Calculated mean nearest-neighbour distance and density of crystals that contain tin

Here we look at 7 crystals that contain tin. Their mean nearest-neighbour distance and density, given in the table, come from calculations with PBE carried out in VASP. The mean atomic mass is simply obtained from the formula of each crystal, not from the calculations.

```
crystal,mean nearest-neighbour distance (Å),mean atomic mass (u),density (g/cm³)
K2MgSnO4 (F-43m),2.3545,36,2.70
SrSnS3 (Amm2),2.6847,61,3.93
Si2SnO6 (C2/c),1.6754,30,3.97
Sn5Se2S3 (Imm2),2.8224,85,5.33
Si2GeSn2C3 (R3m),2.0608,50,5.24
HfSnSe4 (Imma),2.7063,102,6.18
Si4Sn (Imma),2.4333,46,3.32
```

- The mean atomic mass and the density tend to rise together: where the mean atomic mass is higher, the density is usually higher too.
- One exception is Si4Sn compared with Si2SnO6. Its mean atomic mass of 46 u exceeds the 30 u of Si2SnO6, while its density of 3.32 g/cm³ is lower than the 3.97 g/cm³ of Si2SnO6.
- The heavier atoms of Si4Sn would by themselves raise its density, yet Si4Sn is still less dense than Si2SnO6. What makes the difference is that each of its atoms takes up more room, 23.14 Å³ against 12.60 Å³, and since density is mean atomic mass divided by volume per atom, this is enough to reverse the order.
- The density ranges from 2.70 g/cm³ for K2MgSnO4 up to 6.18 g/cm³ for HfSnSe4.